Crystals of four elements, calculated band gaps

The band gaps shown here for 11 crystals of four elements are calculated values. GPAW 26.7.0 was used, with PBEsol+D3(BJ) as the method. The crystal structures had been relaxed with PBEsol before these calculations. Mean atomic masses are taken from the formulas and are not results of the calculations.

| crystal | structure | mean atomic mass (u) | band gap (eV) |
|---|---|---|---|
| Al2AsPO8 | I-4 | 24 | 4.7 |
| Mg2SiSnO6 | R3 | 29 | 3.5 |
| AlGaInN3 | Cc | 42 | 1.3 |
| Al3Ga2InAs6 | Cm | 65 | 0.9 |
| AlIn3As2P2 | Cm | 73 | 0.5 |
| MgZn2CdSe4 | Cm | 73 | 1.2 |
| AlGa2SbAs2 | Imm2 | 73 | 0.4 |
| GaInSbP | Pm | 84 | 0.0 |
| MgZnHgSe3 | Cm | 88 | 0.8 |
| Ga2In4Sb3As3 | Cm | 99 | 0.0 |
| Hg6TeSeS4 | P3m1 | 128 | 0.0 |

A mean band gap of 0.1 eV is found for the 3 crystals that contain antimony, compared with 1.6 eV for the rest. A tendency can be seen for the band gap to be smaller in crystals whose mean atomic mass is higher. An exception is found for MgZnHgSe3 and AlGa2SbAs2: the mean atomic mass of MgZnHgSe3 is higher (88 u against 73 u), yet its band gap is larger (0.8 eV against 0.4 eV).